## On the mean nearest-neighbour distance and maximum atomic spin moment of crystals that contain lanthanum

The table lists the mean nearest-neighbour distance and maximum atomic spin moment of 11 crystals that contain lanthanum, calculated with PBE in the unnamed code. These calculations leave open whether all the crystals can be made, and a number of them exist only on paper.

| crystal | structure | mean nearest-neighbour distance (Å) | max. spin moment of an atom (μB) |
|---|---|---|---|
| La2MnSiO6 | P-1 | 1.97 | 4.04 |
| La2AlRuO6 | I4/m | 2.04 | 0.56 |
| LaNiO3 | R-3c | 2.05 | 0.47 |
| LaFeO3 | R-3c | 2.07 | 2.69 |
| La2ScFeO6 | R-3 | 2.11 | 3.80 |
| LaDyRu6C4 | P6/mmm | 2.27 | 4.72 |
| LaMnCrIr2As12 | P-1 | 2.47 | 1.88 |
| La2TiMnS6 | Fm-3m | 2.52 | 3.01 |
| LaCo5 | P6/mmm | 2.53 | 1.56 |
| LaCrSb3 | Pbcm | 2.92 | 2.53 |
| LaPr3Mg8 | P-4m2 | 3.26 | 2.40 |

No crystal here exceeds LaDyRu6C4 in maximum atomic spin moment, and none falls below LaNiO3. In this table, the maximum atomic spin moment and the mean nearest-neighbour distance are not related in any clear way.